## A table of minimum direct gap and effective electron mass for crystals that contain indium

For 6 crystals that contain indium, the minimum direct gap and effective electron mass were calculated with vdW-DF2. The calculations were done in SIESTA 5.4.2. The table shows the results. The atomic positions and cells were relaxed with PBEsol beforehand. The calculations did not produce the mean atomic mass. It was worked out from the formula.

```
crystal           mean atomic mass (u)  minimum direct gap (eV)  electron mass (mₑ)
TaInO4 (P2/c)                       60                    3.791                1.03
In5Cl9 (R-3c)                       64                    2.722                0.59
ScInN2 (P3m1)                       47                    1.784                0.55
Sc4AlInN6 (Cm)                      34                    1.240                0.50
ScAlIn2O6 (R3)                      40                    3.132                0.35
Al2Ga2InP5 (R3m)                    46                    1.235                0.14
```

In most cases, a higher mean atomic mass goes with a larger effective electron mass. Comparing Al2Ga2InP5 and Sc4AlInN6 shows an exception. The mean atomic mass is higher for Al2Ga2InP5 (46 u) than for Sc4AlInN6 (34 u). The effective electron mass, however, is smaller for Al2Ga2InP5 (0.14 mₑ) than for Sc4AlInN6 (0.50 mₑ). The table spans values of the effective electron mass from 0.14 mₑ to 1.03 mₑ. The top value is found for TaInO4. The bottom value is found for Al2Ga2InP5. Not every crystal here has been made. Some exist only on paper. The calculations do not tell us which ones can be made.